The table below lists 9 crystals that contain antimony with their formation energy, minimum optical phonon frequency and maximum zone-centre phonon frequency without LO shift. All values were calculated with MACE-MPA-0 in MACE 0.3.16.

| crystal | formation energy (eV/atom) | min. optical phonon at Γ (cm⁻¹) | max. phonon at Γ, no LO shift (cm⁻¹) |
|---|---|---|---|
| TaSbS5 (I4mm) | -0.111 | -75.1 | 443.20 |
| GeSb2S4 (I-4m2) | -0.138 | -174.1 | 225.21 |
| In3Sb2As (I-4m2) | -0.148 | 43.7 | 194.00 |
| AlGa3SbAs3 (Cm) | -0.317 | 53.7 | 318.40 |
| GdY3Ni4Sb4 (P-43m) | -0.902 | 83.7 | 197.06 |
| Pb2SbPO6 (Fm-3m) | -1.417 | -131.4 | 740.21 |
| BSbO4 (P6_422) | -1.650 | -145.6 | 974.60 |
| Na6SbAsO8 (P23) | -1.737 | 27.4 | 748.30 |
| NbIn2SbO8 (Cm) | -1.939 | -58.5 | 874.71 |

On the whole, a higher formation energy tends to come with a lower maximum zone-centre phonon frequency without LO shift. TaSbS5 and GdY3Ni4Sb4 go against this tendency. With a formation energy of -0.111 eV/atom, TaSbS5 is above GdY3Ni4Sb4 (-0.902 eV/atom), while the maximum zone-centre phonon frequency without LO shift of TaSbS5, 443.20 cm⁻¹, is higher than that of GdY3Ni4Sb4, 197.06 cm⁻¹. The highest formation energy in the table belongs to TaSbS5, with -0.111 eV/atom, and the lowest to NbIn2SbO8, with -1.939 eV/atom. When a phonon frequency appears with a minus sign, read it as an imaginary frequency. The structure is then not stable in this form.